**Elastic constant C33, volume per atom and elastic constant C12 of crystals that contain chromium**

The elastic constant C33, volume per atom and elastic constant C12 given here for 20 crystals that contain chromium are results of PET-OMat-S calculations carried out with UPET 0.3.1.

```
crystal	C33 (GPa)	volume per atom (Å³)	C12 (GPa)
CrCdS2 (R3m)	82	23.283	52.2
CrInFeO4 (R3m)	219	12.557	164.1
Sr2CrAgO4 (P4/mmm)	138	14.936	103.2
V8Cr (I4/mmm)	259	13.207	132.9
LiCrSeS (R3m)	85	17.233	34.4
VCr5Co4 (P4/mmm)	247	11.745	118.6
CrFe3Si4 (R3)	368	11.340	110.4
Cr2BiAsO6 (R3)	126	12.621	120.1
Cr2Si (P-3m1)	265	11.965	123.6
TaCr2WN2 (P4mm)	514	11.004	334.5
CrCdF4 (I4/mcm)	160	13.414	63.2
Hf2CrN3 (I4/mmm)	410	10.956	160.7
V3CrTe6 (R-3)	64	24.947	44.1
CrTeO6 (P4mm)	239	13.358	129.7
Cr2Ga (I4/mmm)	198	12.606	88.5
Ta4CrC5 (R-3m)	428	10.757	165.4
Cr2BiPO6 (R3)	148	12.816	88.5
CrMo3N4 (P-6m2)	745	9.614	196.8
Nb2CrWN2 (P4mm)	472	12.047	256.5
MnCrInCu (P4mm)	98	15.952	61.6
```

Crystals with a higher elastic constant C33 tend to have a smaller volume per atom. This does not hold for V8Cr and CrInFeO4. The elastic constant C33 of V8Cr is higher, 259 GPa against 219 GPa, while its volume per atom is larger, 13.207 Å³ against 12.557 Å³. Crystals that contain nitrogen, 4 in number, have a mean elastic constant C33 of 535 GPa. For the others the mean is 195 GPa.